# Crystals of space group P4/mmm: longitudinal speed of sound and transverse speed of sound

All values in the table are calculated results: the longitudinal speed of sound and transverse speed of sound of 12 crystals of space group P4/mmm, obtained with r2SCAN in the unnamed code.

| crystal | longitudinal speed of sound (km/s) | transverse speed of sound (km/s) |
|---|---|---|
| Ba2ZrSnO6 | 6.66 | 3.895 |
| Ti2CoW | 5.32 | 2.725 |
| NbW3 | 5.24 | 2.773 |
| GaPd5P | 5.17 | 2.590 |
| LaSc2S4Br | 5.08 | 2.339 |
| TiAlAg2 | 4.96 | 2.575 |
| NiCu2Ag | 4.81 | 2.284 |
| Cu2AgRh | 4.68 | 2.067 |
| Sn2AsP | 4.52 | 2.473 |
| Ta3Nb | 4.32 | 1.997 |
| AuPt | 3.55 | 1.285 |
| ThSc | 3.43 | 1.933 |

In general, the transverse speed of sound and the longitudinal speed of sound go up together, although not in every case. One case that goes against this is Sn2AsP compared with NiCu2Ag. With a transverse speed of sound of 2.473 km/s against 2.284 km/s, Sn2AsP has the higher transverse speed of sound, but its longitudinal speed of sound of 4.52 km/s is lower than the 4.81 km/s of NiCu2Ag. Looking at the transverse speed of sound, the two ends are Ba2ZrSnO6 (3.895 km/s) and AuPt (1.285 km/s).